## Calculated minimum direct gap, surface energy, mean nearest-neighbour distance and electron affinity of films that contain silicon

For 7 films that contain silicon, we calculated the minimum direct gap, surface energy, mean nearest-neighbour distance and electron affinity with r2SCAN+D4, using the unnamed code. The results are collected in the table below.

| crystal | crystal structure | film | minimum direct gap (eV) | surface energy (J/m²) | mean nearest-neighbour distance (Å) | electron affinity (eV) |
|---|---|---|---|---|---|---|
| CdSiBi2(110) | I-42d | 11.5 Å | 0.5 | 0.450 | 2.72 | 4.1 |
| Cu2SiS3(110) | Cmc2_1 | 16.3 Å | 1.8 | 0.602 | 2.15 | 3.9 |
| SiO2(101) | P4_12_12 | 4.1 Å | 6.5 | 0.688 | 1.63 | 2.2 |
| Sr3SiO(001) | Pnma | 3.5 Å | 0.3 | 0.758 | 2.57 | 2.2 |
| ThSiO4(110) | I4_1/amd | 10.1 Å | 4.7 | 1.391 | 1.75 | 2.5 |
| Al2Ga2SiO8(001) | C2/m | 22.4 Å | 2.5 | 1.943 | 1.77 | 4.4 |
| Si3N4(0001) | P6_3/m | 5.8 Å | 2.8 | 3.106 | 1.65 | 3.5 |

As a rule, though not a strict one, the mean nearest-neighbour distance decreases as the minimum direct gap increases. One departure concerns CdSiBi2(110) and Sr3SiO(001). With 0.5 eV, CdSiBi2(110) has a larger minimum direct gap than Sr3SiO(001) with 0.3 eV, but its mean nearest-neighbour distance is larger: 2.72 Å compared with 2.57 Å.